Listed in the table are the band gap and effective electron mass of 10 crystals of space group R3m, computed with r2SCAN+D3(BJ) using the GPAW code. Before these calculations, the structures had been relaxed with another method, PBE+D3(BJ).

```
crystal	band gap (eV)	electron mass (mₑ)
GaS	1.81	0.43
LiAsNF	1.77	0.63
LiBiNF	1.73	0.66
ZnSiN2	1.13	0.25
AlInPCl	0.74	0.37
HgPbSe2	0.72	0.61
HgPbS2	0.67	0.24
BiSbTeSe2	0.56	0.14
AlAgPCl	0.44	0.23
HgPbTe2	0.42	0.25
```

The effective electron mass follows the band gap fairly well here. In most pairs of crystals, the one with the larger band gap also has the larger effective electron mass. Look at GaS and LiBiNF to see that the rule is not strict: GaS has a larger band gap (1.81 eV against 1.73 eV), but a smaller effective electron mass (0.43 mₑ against 0.66 mₑ). The band gap ranges from 0.42 eV for HgPbTe2 up to 1.81 eV for GaS. Averaged over the 3 crystals that contain nitrogen, the band gap is 1.54 eV. For the remaining crystals the average is 0.77 eV.

Whether all of these crystals can be made is not something these calculations can answer. Some of them exist only on paper.